Using VASP with PBE, we obtained the density and lattice parameter a of 6 crystals of space group Pn-3m that contain carbon, listed below. The mean atomic mass is set by the formula, not by the calculations.

```json
[
  {"crystal": "Sn2C3", "density (g/cm³)": 5.85, "mean atomic mass (u)": 54.7, "a (Å)": 5.3742},
  {"crystal": "Sn2C", "density (g/cm³)": 6.25, "mean atomic mass (u)": 83.1, "a (Å)": 5.0996},
  {"crystal": "SnC2", "density (g/cm³)": 4.24, "mean atomic mass (u)": 47.6, "a (Å)": 4.8190},
  {"crystal": "NbC2", "density (g/cm³)": 3.83, "mean atomic mass (u)": 39.0, "a (Å)": 4.6669},
  {"crystal": "GaC2", "density (g/cm³)": 3.48, "mean atomic mass (u)": 31.2, "a (Å)": 4.4736},
  {"crystal": "B3C2", "density (g/cm³)": 2.98, "mean atomic mass (u)": 11.3, "a (Å)": 3.9754}
]
```

As a general tendency, the lattice parameter a is larger in crystals whose mean atomic mass is higher. Compare Sn2C and Sn2C3: the mean atomic mass is higher for Sn2C (83.1 u against 54.7 u), while the lattice parameter a of Sn2C is smaller (5.0996 Å against 5.3742 Å). On average, the lattice parameter a is 5.0976 Å for the 3 crystals that contain tin and 4.3720 Å for the others.